## Computed net spin moment per atom, work function, surface energy and band gap of selected films with (001) faces that contain oxygen

The net spin moment per atom, work function, surface energy and band gap of 6 films with (001) faces that contain oxygen were obtained from PBEsol calculations performed with the unnamed code and are collected in the table.

```
crystal          crystal structure    film  net moment per atom (μB)  work function (eV)  surface energy (J/m²)  band gap (eV)
EuO(001)                 rock salt   9.9 Å                       3.5                2.20                    0.7            0.0
Mg4VO5(001)                   I4/m   8.5 Å                       0.3                1.80                    1.1            0.0
Na2LiNi3O6(001)                P-1  12.4 Å                       0.2                3.49                    0.5            0.0
Nb2Cu3O8(001)                  P-1  17.3 Å                       0.2                6.93                    0.9            0.0
HfVO4(001)                    P2_1   5.0 Å                       0.2                2.97                    2.4            0.0
Sr2VO4(001)                 I4/mmm  18.8 Å                       0.1                1.84                    0.7            0.0
```

No clear relation between the surface energy and the work function is apparent in this table. Among the crystals listed, the surface energy is highest for HfVO4(001), at 2.4 J/m², and lowest for Na2LiNi3O6(001), at 0.5 J/m². The 3 crystals that contain vanadium have a mean surface energy of 1.4 J/m², while the mean for the others is 0.7 J/m².